Calculated values (MACE-MPA-0, MACE) of the density and lattice parameter a for 17 crystals with the zinc-blende structure follow. The mean atomic mass column follows directly from each formula.

```
crystal  density (g/cm³)  mean atomic mass (u)  a (Å)
PbTe               5.652                167.40   7.33
AgTe               6.021                117.73   6.38
RbF                2.806                 52.23   6.28
AgSe               5.594                 93.42   6.05
LiBr               2.756                 43.42   5.94
FeGe               5.324                 64.24   5.43
NiGe               5.641                 65.66   5.37
NiSe               6.118                 68.83   5.31
BeSe               4.112                 43.99   5.22
ZrC                5.250                 51.62   5.07
SnC                6.754                 65.36   5.05
GeC                5.686                 42.32   4.62
MgO                2.744                 20.15   4.60
LiO                1.735                 11.47   4.45
SiC                3.155                 20.05   4.39
LaO                5.935                 77.45   3.94
BeO                2.954                 12.51   3.83
```

The largest lattice parameter a in the table belongs to PbTe (7.33 Å), the smallest to BeO (3.83 Å). The tendency is clear but not strict: a higher mean atomic mass usually means a larger lattice parameter a. An exception: LaO, with mean atomic mass 77.45 u, has a lattice parameter a of 3.94 Å, while LiBr, with mean atomic mass 43.42 u, has 5.94 Å. So LaO has the higher mean atomic mass, but its lattice parameter a is smaller. One more exception: for NiSe the mean atomic mass is higher than for RbF, 68.83 u compared with 52.23 u, but the lattice parameter a is smaller, 5.31 Å compared with 6.28 Å. The mean lattice parameter a is 4.21 Å among the 4 crystals that contain oxygen and 5.57 Å among the rest. Down the group, lattice parameter a rises at each step: SiC 4.39 Å, GeC 4.62 Å, SnC 5.05 Å.